Below are the maximum gap near the Fermi level and change in volume per atom of 7 antimony-doped crystals. They come from PBEsol calculations in GPAW.

| crystal | crystal structure | defect | max. gap near the Fermi level (eV) | change in volume (%) |
|---|---|---|---|---|
| CsMo3S3 | P6_3/m | Sb-doped, cell of 28 atoms | 0.486 | 2.7 |
| AlP | wurtzite | Sb-doped, cell of 36 atoms | 1.655 | 1.9 |
| Si7Ge | R3m | Sb-doped, cell of 32 atoms | 0.342 | 1.0 |
| Cd3TeSe2 | P6_3mc | Sb-doped, cell of 36 atoms | 0.373 | 1.7 |
| Si | Cmcm | Sb-doped, cell of 36 atoms | 0.268 | 1.3 |
| Al2GaAs3 | P3m1 | Sb-doped, cell of 24 atoms | 0.882 | 1.9 |
| ZnSe2 | Pa-3 | Sb-doped, cell of 24 atoms | 0.340 | 1.5 |

The maximum gap near the Fermi level is largest for Sb-doped AlP, at 1.655 eV, and smallest for Sb-doped Si, at 0.268 eV. Crystals with a larger maximum gap near the Fermi level tend to have a larger change in volume per atom. An exception is Sb-doped AlP. Its maximum gap near the Fermi level of 1.655 eV is larger than the 0.486 eV of Sb-doped CsMo3S3. Its change in volume per atom of 1.9 % is smaller than the 2.7 % of Sb-doped CsMo3S3.